### Crystals that contain zinc: band gaps

Below are band gaps for 7 crystals that contain zinc. These are calculated values, obtained with PBE+D3(BJ) in GPAW. The crystal structures were relaxed beforehand with PBE. The mean atomic mass is not a calculated result. It follows from the formula.

```
crystal,structure,mean atomic mass (u),band gap (eV)
CdZnS2,P3m1,60,1.262
Zn4TeSeS2,P-4m2,67,0.993
ZnGeO3,R-3,37,2.013
MgZnCdTe3,P3m1,97,0.976
MgZnCd2Se4,Pm,79,0.981
MgZnO2,P4/nmm,30,1.866
Zn7HgSe4S4,Pm,69,1.037
```

In most cases, the crystal with the larger band gap has the lower mean atomic mass. An exception: ZnGeO3 has a larger band gap than MgZnO2 (2.013 eV against 1.866 eV), yet its mean atomic mass of 37 u is higher than the 30 u of MgZnO2. Mean band gap: 1.004 eV for the 3 crystals that contain selenium, 1.529 eV for the rest. For ZnGeO3 the band gap is 2.013 eV, the largest value here. For MgZnCdTe3 it is 0.976 eV, the smallest value.